Computed Fermi velocity and density of some crystals of four elements

Calculations with PBE in VASP give the Fermi velocity and density of the 6 crystals of four elements collected in the table. The mean atomic mass is not a result of the calculations. It follows directly from the chemical formula.

\begin{tabular}{lrrr}
\hline
crystal & mean Fermi velocity (×10⁵ m/s) & density (g/cm³) & mean atomic mass (u) \\
\hline
InTlSeS (P4/mmm) & 7.144 & 6.99 & 108 \\
AlCuIrRu (P4mm) & 2.649 & 11.85 & 96 \\
VSnBC (P3m1) & 2.467 & 5.96 & 48 \\
GdMgHgPt (F-43m) & 6.644 & 11.19 & 144 \\
MnCdAsCl (R3m) & 2.738 & 4.17 & 69 \\
ZnSnSeS (P4/mmm) & 8.045 & 5.50 & 74 \\
\hline
\end{tabular}

No crystal in the table exceeds AlCuIrRu in density, which reaches 11.85 g/cm³ there, and none falls below MnCdAsCl, at 4.17 g/cm³. There is a tendency for mean atomic mass and density to go together: a higher mean atomic mass generally comes with a higher density. Compare InTlSeS with AlCuIrRu. The mean atomic mass of InTlSeS is 108 u, that of AlCuIrRu 96 u, and yet the density of InTlSeS (6.99 g/cm³) is lower than that of AlCuIrRu (11.85 g/cm³). InTlSeS is the less dense of the two even though its atoms are heavier. This is because they take up more room, 25.550 Å³ per atom against 13.441 Å³ for AlCuIrRu, and density is the mean atomic mass divided by the volume per atom.